Summary of density of states near the Fermi level and defect formation energy across carbon vacancies

This table holds density of states near the Fermi level and defect formation energy of 10 carbon vacancies, each computed with PBEsol using GPAW.

| crystal | crystal structure | defect | DOS within 0.4 eV of the Fermi level (states/eV per atom) | defect formation energy (eV) |
|---|---|---|---|---|
| Ti8C5 | R-3m | C vacancy (site 1 of 3), cell of 25 atoms | 0.6 | 2.86 |
| Ti2Mo2C3 | R3m | C vacancy (site 2 of 3), cell of 27 atoms | 0.6 | 1.48 |
| Nb3C2I | P-3m1 | C vacancy, cell of 23 atoms | 0.4 | 1.42 |
| ZrHfAl4C5 | R3m | C vacancy (site 3 of 5), cell of 32 atoms | 0.2 | 1.33 |
| TaMoC2 | P-6m2 | C vacancy, cell of 35 atoms | 0.5 | 1.32 |
| HfTi3C2N2 | Pmm2 | C vacancy (next to 6 Ti), cell of 31 atoms | 0.3 | 1.21 |
| Si2GeC | P3m1 | C vacancy (site 1 of 3), cell of 35 atoms | 0.2 | 0.70 |
| WSiC2 | P3m1 | C vacancy (next to 1 Si and 3 W), cell of 35 atoms | 0.3 | 0.23 |
| Si3Ge2SnC2 | P3m1 | C vacancy (next to 3 Si and 1 Sn), cell of 31 atoms | 0.2 | -0.21 |
| Ge3C | P3m1 | C vacancy (site 1 of 2), cell of 31 atoms | 0.2 | -0.48 |

The defect formation energy and the density of states near the Fermi level tend to rise together, with some exceptions. The C vacancy in ZrHfAl4C5 and the C vacancy in WSiC2 run against this: the C vacancy in ZrHfAl4C5 has the higher defect formation energy (1.33 eV against 0.23 eV), yet its density of states near the Fermi level is lower, 0.2 states/eV per atom against 0.3 states/eV per atom.

A similar defect formation energy does not ensure a similar density of states near the Fermi level: the C vacancy in ZrHfAl4C5 and the C vacancy in TaMoC2 have 1.33 eV and 1.32 eV, yet 0.2 states/eV per atom and 0.5 states/eV per atom. The defect formation energy is highest for the C vacancy in Ti8C5 and lowest for the C vacancy in Ge3C, at 2.86 eV and -0.48 eV. Defects are neutral, and their energies are for atoms exchanged with the pure elements.